Table of mean nearest-neighbour distance and degree of spin polarisation near the Fermi level: crystals that contain platinum

For 7 crystals that contain platinum, the table shows mean nearest-neighbour distance and degree of spin polarisation near the Fermi level. These are results of PBEsol calculations run in VASP.

<table>
<tr><th>crystal</th><th>structure</th><th>mean nearest-neighbour distance (Å)</th><th>degree of spin polarisation (%)</th></tr>
<tr><td>NdPt2Si2</td><td>I4/mmm</td><td>2.5593</td><td>49.7</td></tr>
<tr><td>Mn2Pt2SnSb</td><td>R3m</td><td>2.6391</td><td>22.5</td></tr>
<tr><td>MnPt</td><td>R-3m</td><td>2.6656</td><td>11.0</td></tr>
<tr><td>MnNi3Pt4</td><td>P4mm</td><td>2.5724</td><td>18.0</td></tr>
<tr><td>Fe4Ni3Pt</td><td>C2/m</td><td>2.4873</td><td>39.7</td></tr>
<tr><td>NiPtRh2</td><td>P3m1</td><td>2.5853</td><td>7.7</td></tr>
<tr><td>Co3Cu4Pt</td><td>P3m1</td><td>2.4820</td><td>48.7</td></tr>
</table>

As a rule, though with exceptions, a crystal with a higher degree of spin polarisation near the Fermi level here has a smaller mean nearest-neighbour distance. NdPt2Si2 and Fe4Ni3Pt are an exception. The degree of spin polarisation near the Fermi level of NdPt2Si2, 49.7 %, exceeds that of Fe4Ni3Pt, 39.7 %, yet the mean nearest-neighbour distance of NdPt2Si2 is larger: 2.5593 Å against 2.4873 Å. Mean degree of spin polarisation near the Fermi level: 17.2 % for the 3 crystals that contain manganese, 36.5 % for the rest.